The table lists distance to the site's neighbours and density of states near the Fermi level for 16 point defects in crystals that contain silicon, all calculated with PBEsol in Quantum ESPRESSO.

```
crystal       crystal structure                                                             defect  mean distance to neighbours (Å)  DOS within 0.4 eV of the Fermi level (states/eV per atom)
Si5Sn                     P-3m1                                                              10% P                           2.3308                                                      0.157
Si2GeC                      R3m                                                             25% Sb                           2.2290                                                      0.256
ZrTiSi2                  Pmc2_1                                                           12.5% Nb                           2.6938                                                      0.380
NiPdSi2                  Pmc2_1                                                             25% Li                           2.5916                                                      0.283
Si3Ge2C                    Imm2                  16.7% Ga, +1.6% biaxial strain in the (001) plane                           2.2263                                                      0.199
Mo5SiB2                  I4/mcm                                                             10% Cr                           2.3234                                                      0.663
NiSi2                      Immm  In-doped, +2% biaxial strain in the (110) plane, cell of 24 atoms                           2.4724                                                      0.280
BaAlSi                    P-6m2                                         Ca-doped, cell of 24 atoms                           3.4538                                                      0.500
TaSi2                    P6_422                                                           16.7% Ge                           2.8591                                                      0.301
Pd4Pt2Si3                  Amm2                                                           16.7% Sb                           2.6235                                                      0.187
HfSi2                      Cmcm                                                             25% Ge                           2.7030                                                      0.259
Zr3Ta3Mo2Si4               Amm2                                         Mn-doped, cell of 24 atoms                           3.0135                                                      0.636
WSiC2                      P3m1                                         Nb-doped, cell of 32 atoms                           2.0941                                                      0.328
NbSiC2                      R3m                                         Al-doped, cell of 28 atoms                           2.0509                                                      0.376
WSi2                     I4/mmm                                                             25% Ga                           2.6451                                                      0.288
CaSi2                      R-3m                                         Sr-doped, cell of 24 atoms                           3.0959                                                      0.186
```

At the top of the range, Ca-doped BaAlSi reaches a distance to the site's neighbours of 3.4538 Å. At the bottom stands Al-doped NbSiC2 with 2.0509 Å. In this table the distance to the site's neighbours and the density of states near the Fermi level show no clear relation. A clear contrast appears between Si5Sn with 10% P and Mo5SiB2 with 10% Cr: nearly equal in distance to the site's neighbours (2.3308 Å, 2.3234 Å), they differ in density of states near the Fermi level (0.157 states/eV per atom, 0.663 states/eV per atom).